### Calculated minimum direct gap, formation energy and maximum atomic spin moment of crystals that contain manganese

Below are 9 crystals that contain manganese with their minimum direct gap, formation energy and maximum atomic spin moment, as calculated using GPAW with PBEsol. The column for mean atomic mass follows from each formula and is not an output of the calculations.

<table>
<tr><th>crystal</th><th>structure</th><th>minimum direct gap (eV)</th><th>mean atomic mass (u)</th><th>formation energy (eV/atom)</th><th>max. spin moment of an atom (μB)</th></tr>
<tr><td>ZrMn2GeO6</td><td>R3</td><td>1.4</td><td>37.0</td><td>−2.030</td><td>4.2</td></tr>
<tr><td>CaMnO3</td><td>R-3</td><td>1.7</td><td>28.6</td><td>−2.292</td><td>2.6</td></tr>
<tr><td>MnGeO3</td><td>R-3</td><td>1.0</td><td>35.1</td><td>−1.571</td><td>4.3</td></tr>
<tr><td>MnCr2O4</td><td>I4_1md</td><td>1.1</td><td>31.8</td><td>−1.817</td><td>4.1</td></tr>
<tr><td>CaMnAsF</td><td>P4/nmm</td><td>0.3</td><td>47.2</td><td>−1.845</td><td>3.0</td></tr>
<tr><td>Mn2CuAsSe4</td><td>Cm</td><td>0.3</td><td>70.5</td><td>−0.127</td><td>3.8</td></tr>
<tr><td>CaMnO3</td><td>I4/mcm</td><td>0.6</td><td>28.6</td><td>−2.331</td><td>2.5</td></tr>
<tr><td>Mn2CuSbSe4</td><td>Cm</td><td>0.4</td><td>76.4</td><td>−0.167</td><td>3.8</td></tr>
<tr><td>SrMnO3</td><td>I4/mcm</td><td>0.5</td><td>38.1</td><td>−2.321</td><td>2.4</td></tr>
</table>

Mean minimum direct gap: 1.1 eV for the 6 crystals that contain oxygen, 0.3 eV for all others. Where minimum direct gap is larger, mean atomic mass is usually lower. One exception: ZrMn2GeO6 has the larger minimum direct gap (1.4 eV against 0.6 eV for CaMnO3 (I4/mcm)), yet its mean atomic mass (37.0 u) is higher than that of CaMnO3 (I4/mcm) (28.6 u).